The data cover 7 crystals that contain nickel. Their maximum atomic spin moments were computed in VASP at the PBE+rVV10L level. A prior relaxation with PBE provided the structures for these calculations. The mean atomic mass is not a result of the calculations. It follows from the formula.

| crystal | structure | mean atomic mass (u) | max. spin moment of an atom (μB) |
|---|---|---|---|
| NiPt3 | Cu3Au type | 161.0 | 0.86 |
| FeNiPt | Imm2 | 103.2 | 2.91 |
| Ni5Pt | C2/m | 81.4 | 0.70 |
| Fe2Ni5Ir | I4/mmm | 74.7 | 2.90 |
| NiCu2Se3 | P-6m2 | 70.4 | 0.43 |
| YFeNi4O8 | F-43m | 36.3 | 3.52 |
| FeNiO3 | R-3 | 32.5 | 1.30 |

The maximum atomic spin moment and the mean atomic mass show no clear relation in this table. The largest maximum atomic spin moment in the table belongs to YFeNi4O8, at 3.52 μB. The smallest belongs to NiCu2Se3, at 0.43 μB.